This file holds Poisson's ratio, shear modulus, minimum optical phonon frequency and Debye temperature for 19 crystals that contain zinc. The values come from PET-OMat-S calculations run in UPET 0.3.1.

```json
[
  {"crystal": "ZnPtP2 (R3m)", "Poisson's ratio": 0.448, "shear modulus (GPa)": 9.54, "min. optical phonon at Γ (cm⁻¹)": 45.13, "elastic Debye temperature (K)": 148.9},
  {"crystal": "Ac2ZnPb (Heusler)", "Poisson's ratio": 0.348, "shear modulus (GPa)": 12.30, "min. optical phonon at Γ (cm⁻¹)": 67.79, "elastic Debye temperature (K)": 121.3},
  {"crystal": "ZnInAgTe3 (Cm)", "Poisson's ratio": 0.329, "shear modulus (GPa)": 14.41, "min. optical phonon at Γ (cm⁻¹)": 29.54, "elastic Debye temperature (K)": 166.7},
  {"crystal": "ZnSnTe2 (R-3m)", "Poisson's ratio": 0.347, "shear modulus (GPa)": 15.06, "min. optical phonon at Γ (cm⁻¹)": -28.24, "elastic Debye temperature (K)": 167.6},
  {"crystal": "ZnCd2Hg2Te5 (Imm2)", "Poisson's ratio": 0.310, "shear modulus (GPa)": 15.07, "min. optical phonon at Γ (cm⁻¹)": 22.56, "elastic Debye temperature (K)": 157.4},
  {"crystal": "ZnCdTe2 (R3m)", "Poisson's ratio": 0.310, "shear modulus (GPa)": 16.21, "min. optical phonon at Γ (cm⁻¹)": 33.10, "elastic Debye temperature (K)": 179.0},
  {"crystal": "HgZnTe2 (P-4m2)", "Poisson's ratio": 0.300, "shear modulus (GPa)": 17.09, "min. optical phonon at Γ (cm⁻¹)": 31.73, "elastic Debye temperature (K)": 167.4},
  {"crystal": "Zn2CdTe3 (Cm)", "Poisson's ratio": 0.299, "shear modulus (GPa)": 18.11, "min. optical phonon at Γ (cm⁻¹)": 32.32, "elastic Debye temperature (K)": 191.3},
  {"crystal": "Zn3Pd3GeSn (Pm)", "Poisson's ratio": 0.413, "shear modulus (GPa)": 18.71, "min. optical phonon at Γ (cm⁻¹)": 45.80, "elastic Debye temperature (K)": 191.6},
  {"crystal": "LaZn2GaAs (P4/nmm)", "Poisson's ratio": 0.352, "shear modulus (GPa)": 22.05, "min. optical phonon at Γ (cm⁻¹)": 36.91, "elastic Debye temperature (K)": 221.8},
  {"crystal": "Mg3Zn3Cd2S8 (Cmm2)", "Poisson's ratio": 0.328, "shear modulus (GPa)": 22.90, "min. optical phonon at Γ (cm⁻¹)": 58.27, "elastic Debye temperature (K)": 304.5},
  {"crystal": "ZnNi4Pb (P-6m2)", "Poisson's ratio": 0.406, "shear modulus (GPa)": 27.51, "min. optical phonon at Γ (cm⁻¹)": -67.99, "elastic Debye temperature (K)": 230.3},
  {"crystal": "LiCe2ZnIn2 (P-6m2)", "Poisson's ratio": 0.249, "shear modulus (GPa)": 29.02, "min. optical phonon at Γ (cm⁻¹)": 53.15, "elastic Debye temperature (K)": 237.6},
  {"crystal": "Zn4CdS5 (R3m)", "Poisson's ratio": 0.305, "shear modulus (GPa)": 29.11, "min. optical phonon at Γ (cm⁻¹)": 39.85, "elastic Debye temperature (K)": 317.4},
  {"crystal": "Li2Zn2AsP (R3m)", "Poisson's ratio": 0.171, "shear modulus (GPa)": 49.81, "min. optical phonon at Γ (cm⁻¹)": 83.92, "elastic Debye temperature (K)": 444.5},
  {"crystal": "Mn2Zn4FePt (Pmmm)", "Poisson's ratio": 0.301, "shear modulus (GPa)": 54.01, "min. optical phonon at Γ (cm⁻¹)": 72.45, "elastic Debye temperature (K)": 333.2},
  {"crystal": "NbZn3 (Cu3Au type)", "Poisson's ratio": 0.262, "shear modulus (GPa)": 70.07, "min. optical phonon at Γ (cm⁻¹)": 145.11, "elastic Debye temperature (K)": 398.6},
  {"crystal": "ZnCr4CoO8 (F-43m)", "Poisson's ratio": 0.295, "shear modulus (GPa)": 81.15, "min. optical phonon at Γ (cm⁻¹)": 176.95, "elastic Debye temperature (K)": 603.4},
  {"crystal": "ZnSiCS (R3m)", "Poisson's ratio": 0.213, "shear modulus (GPa)": 87.38, "min. optical phonon at Γ (cm⁻¹)": 137.14, "elastic Debye temperature (K)": 638.2}
]
```

In most cases, the shear modulus is lower where the Poisson's ratio is higher. This is a tendency, not a rule. The trend does not hold for ZnNi4Pb and ZnCd2Hg2Te5. Poisson's ratio: 0.406 for ZnNi4Pb, 0.310 for ZnCd2Hg2Te5. Shear modulus: 27.51 GPa for ZnNi4Pb, 15.07 GPa for ZnCd2Hg2Te5. So ZnNi4Pb has the higher Poisson's ratio, but its shear modulus is higher. Likewise, Zn3Pd3GeSn has a higher Poisson's ratio than ZnInAgTe3, 0.413 against 0.329, but a higher shear modulus, 18.71 GPa against 14.41 GPa. The Poisson's ratio is almost equal for Zn2CdTe3 and Mn2Zn4FePt, at 0.299 and 0.301. The shear modulus is not: 18.11 GPa for Zn2CdTe3, 54.01 GPa for Mn2Zn4FePt. Among these crystals, the Poisson's ratio of ZnPtP2 is highest, at 0.448. The Poisson's ratio of Li2Zn2AsP is lowest, at 0.171.

In the phonon table, imaginary frequencies have a minus sign. Any structure with such a frequency is not stable in this form.